### Results for crystals of four elements: mean nearest-neighbour distance and density

This section turns to 12 crystals of four elements, whose mean nearest-neighbour distance and density were computed with PET-OMat-S as implemented in UPET and are listed in the table that follows. It should be kept in mind that the mean atomic mass is determined by the formula and is not an outcome of the calculations.

| crystal | mean nearest-neighbour distance (Å) | mean atomic mass (u) | density (g/cm³) |
|---|---|---|---|
| Na2Cd2TeC (Pmm2) | 2.575 | 68 | 4.4 |
| CuAgAs2Se2 (Pmn2_1) | 2.452 | 80 | 5.5 |
| AlGaIn2N4 (I-4) | 1.989 | 48 | 5.9 |
| Sn3PO4F3 (R3) | 1.864 | 46 | 4.1 |
| TaMnAlRu (F-43m) | 2.642 | 91 | 10.6 |
| In2Co2AgAu (P-6m2) | 2.630 | 109 | 10.5 |
| CuCSN (R3m) | 1.477 | 30 | 2.9 |
| CaZn2AsP (P3m1) | 2.591 | 55 | 4.5 |
| Sc3Al3In2N8 (Pm) | 1.990 | 35 | 4.4 |
| Mn2CoPdSb2 (R3m) | 2.539 | 86 | 7.9 |
| Ni2Pt2Si3Ge (P4mm) | 2.348 | 83 | 10.0 |
| GaCd2AgSe4 (I-42m) | 2.544 | 90 | 5.4 |

- Of all the crystals listed, TaMnAlRu shows the highest density (10.6 g/cm³), while the lowest density belongs to CuCSN (2.9 g/cm³).
- On the whole, crystals with a higher mean atomic mass also tend to have a higher density, although the tendency is not without exceptions.
- An exception can be seen in Na2Cd2TeC compared with AlGaIn2N4, since Na2Cd2TeC has a higher mean atomic mass (68 u as opposed to 48 u) but a lower density (4.4 g/cm³ as opposed to 5.9 g/cm³).
- The volume per atom of Na2Cd2TeC, 25.7 Å³, exceeds that of AlGaIn2N4, 13.4 Å³, by enough to make Na2Cd2TeC the less dense crystal, even though its atoms are heavier on average.
- TaMnAlRu and GaCd2AgSe4 share almost the same mean atomic mass (91 u as against 90 u), and yet the density of TaMnAlRu, 10.6 g/cm³, stands clearly apart from the 5.4 g/cm³ of GaCd2AgSe4.